**Change in volume per atom and distance to the site's neighbours of point defects in crystals that contain silicon from calculation**

Using VASP 6.6.1, we computed the change in volume per atom and distance to the site's neighbours of 9 point defects in crystals that contain silicon at the r2SCAN level. The results are listed in the table.

| crystal | crystal structure | defect | change in volume (%) | mean distance to neighbours (Å) |
|---|---|---|---|---|
| Si3Ge5 | Cm | 16.7% P | 0.0 | 2.4202 |
| Si | R-3 | Al-doped, cell of 32 atoms | 0.3 | 2.4731 |
| SiGe3 | P3m1 | As-doped, cell of 32 atoms | 0.8 | 2.5131 |
| WSiC2 | R3m | 14.3% Ga | 1.5 | 2.0652 |
| WSi2 | I4/mmm | 25% Ga, −0.5% biaxial strain in the (001) plane | 2.7 | 2.6385 |
| TiSi | Cmmm | Sb-doped, cell of 32 atoms | 3.2 | 2.8844 |
| TiSi2 | Fddd | 25% Mg | 3.6 | 2.7872 |
| Si3N4 | I-43d | S-doped, cell of 28 atoms | 4.7 | 2.1112 |
| SiC | P6_3mc | 12.5% P | 7.1 | 2.2011 |

With a change in volume per atom of 7.1 %, SiC with 12.5% P stands at the upper end of the range, while Si3Ge5 with 16.7% P, at 0.0 %, marks the lower end. Across the crystals listed, the distance to the site's neighbours gives no reliable indication of the change in volume per atom.